The table below lists the electron–phonon coupling constant, Drude plasma energy and density of states near the Fermi level of 10 crystals of space group Immm, which I calculated with PBEsol in the unnamed code.

```
crystal   electron–phonon coupling λ  Drude plasma energy (eV)  DOS within 0.2 eV of the Fermi level (states/eV per atom)
Hf3CN2                           0.5                     7.225                                                       0.26
Ti3CN2                           0.5                     6.349                                                       0.35
PtRu2                            0.4                     7.018                                                       0.80
Nb2NiSi2                         0.2                     2.705                                                       0.30
Zr3CN2                           0.5                     6.860                                                       0.29
CoW2B2                           0.3                     4.369                                                       0.47
Nb2PtSi2                         0.3                     3.546                                                       0.35
Cu2Ag                            0.1                     8.614                                                       0.28
HfTi2C3                          0.2                     3.434                                                       0.15
NbMo3                            0.3                     7.706                                                       0.50
```

- The lowest density of states near the Fermi level belonged to HfTi2C3 (0.15 states/eV per atom) and the highest density of states near the Fermi level to PtRu2 (0.80 states/eV per atom).
- In this table the electron–phonon coupling constant and the density of states near the Fermi level showed no clear relation.
- With only one element replaced by the next one down its group, the density of states near the Fermi level went down each time (Ti3CN2 0.35 states/eV per atom, Zr3CN2 0.29 states/eV per atom, Hf3CN2 0.26 states/eV per atom).